For 7 crystals that contain copper, the table gives Poisson's ratio, density of states near the Fermi level and maximum zone-centre phonon frequency without LO shift. The values come from PW91 calculations run in SIESTA 5.4.2.

```
crystal    structure  Poisson's ratio  DOS within 0.2 eV of the Fermi level (states/eV per atom)  max. phonon at Γ, no LO shift (cm⁻¹)
ZrCu       CsCl type             0.39                                                       1.39                                   164
Ta2Cu         P4/mmm             0.37                                                       0.63                                   238
Cu3Pt     Cu3Au type             0.36                                                       0.42                                   228
Cu3Pd     Cu3Au type             0.36                                                       0.35                                   240
CuAg5Sn2        Pmm2             0.37                                                       0.29                                   165
Al2CuAg         Imm2             0.34                                                       0.25                                   325
ZnCu       CsCl type             0.35                                                       0.24                                   200
```

Density of states near the Fermi level ranges from 0.24 states/eV per atom for ZnCu up to 1.39 states/eV per atom for ZrCu. Crystals with a higher Poisson's ratio mostly have a higher density of states near the Fermi level as well. Compare CuAg5Sn2 with Cu3Pt. CuAg5Sn2 has the higher Poisson's ratio, 0.37 against 0.36, and still its density of states near the Fermi level of 0.29 states/eV per atom is lower than the 0.42 states/eV per atom of Cu3Pt.